### Crystals of space group P-3m1 that contain carbon: computed elastic constant C33 and elastic constant C11

Below are 9 crystals of space group P-3m1 that contain carbon with their elastic constant C33 and elastic constant C11. The values were calculated with PBEsol, using the unnamed code.

\begin{tabular}{lrr}
\hline
crystal & C33 (GPa) & C11 (GPa) \\
\hline
Cs2PdC2 & 226.8 & 33.45 \\
Rb2PdC2 & 253.0 & 35.96 \\
Zr2PC & 277.1 & 297.06 \\
K2PdC2 & 281.8 & 38.76 \\
Nb4Si2CN & 324.6 & 305.55 \\
Na2PdC2 & 379.7 & 47.18 \\
Ti2RuC2N & 442.8 & 429.97 \\
Nb4Ru2CN & 463.5 & 398.35 \\
HfNb2C3 & 534.6 & 562.19 \\
\hline
\end{tabular}

The elastic constant C11 is highest for HfNb2C3 (562.19 GPa) and lowest for Cs2PdC2 (33.45 GPa). There is a tendency for the elastic constant C33 to be higher in crystals whose elastic constant C11 is higher. Zr2PC and K2PdC2 go against this. The elastic constant C11 of Zr2PC is higher (297.06 GPa against 38.76 GPa), but its elastic constant C33 is lower (277.1 GPa against 281.8 GPa).